Films that contain selenium: ionisation energy, electron affinity and band gap

VASP 6.6.1 calculations at the HSE06 level gave the ionisation energy, electron affinity and band gap of 10 films that contain selenium shown in the table. Before the calculations, the structures were relaxed using PBEsol.

\begin{tabular}{lrrrrr}
\hline
crystal & crystal structure & film & ionisation energy (eV) & electron affinity (eV) & band gap (eV) \\
\hline
ZrSe2(100) & P2\_1/c & 19.2 Å & 6.0 & 5.06 & 0.914 \\
Ge3TeSeS(010) & Cm & 7.9 Å & 5.1 & 3.90 & 1.183 \\
Pb2SeS(110) & P4/mmm & 9.0 Å & 4.6 & 3.37 & 1.222 \\
Pb6SeS5(10-10) & P-3m1 & 7.3 Å & 5.5 & 3.98 & 1.504 \\
CdSe(10-10) & wurtzite & 11.2 Å & 6.2 & 4.15 & 2.067 \\
YInTeSe(11-20) & R3m & 4.2 Å & 5.3 & 3.01 & 2.333 \\
ZnBe3Cd2Te3Se3(10-10) & P31m & 12.2 Å & 5.9 & 3.27 & 2.682 \\
GaCuSe2(110) & I-42d & 3.9 Å & 6.2 & 3.36 & 2.849 \\
ZnBe3Se2S2(11-20) & R3m & 7.2 Å & 6.6 & 3.03 & 3.546 \\
Mg5Se2S3(010) & Cm & 6.1 Å & 6.6 & 2.82 & 3.781 \\
\hline
\end{tabular}

For most crystals in the table, a larger band gap corresponds to a higher ionisation energy. YInTeSe(11-20) has a larger band gap than ZrSe2(100) (2.333 eV against 0.914 eV), but its ionisation energy is lower (5.3 eV against 6.0 eV).